**Crystals of three elements: band gap and effective electron mass**

We calculated the band gap and effective electron mass of 11 crystals of three elements with revPBE in GPAW, and the results are listed below. The crystal structures had been relaxed beforehand with PBEsol.

| crystal | structure | band gap (eV) | electron mass (mₑ) |
|---|---|---|---|
| NbVO5 | P2/m | 0.97 | 1.17 |
| Cs2MnH6 | Fm-3m | 2.69 | 3.19 |
| ZrSiC2 | P6_3mc | 0.49 | 0.66 |
| Al2InN3 | Cc | 2.10 | 0.24 |
| AlPO4 | I-4 | 6.00 | 0.57 |
| SnSiO4 | F-43m | 2.97 | 0.50 |
| AlInO3 | R3c | 2.55 | 0.29 |
| SiSn3O8 | Immm | 1.56 | 0.23 |
| BaTeO4 | I4_1/a | 2.72 | 0.53 |
| ScInN2 | Pmmm | 1.24 | 0.33 |
| ZnSnO3 | R32 | 1.26 | 0.20 |

In this table, the effective electron mass and the band gap show no clear relation to each other. The effective electron mass ranges from 0.20 mₑ for ZnSnO3 up to 3.19 mₑ for Cs2MnH6.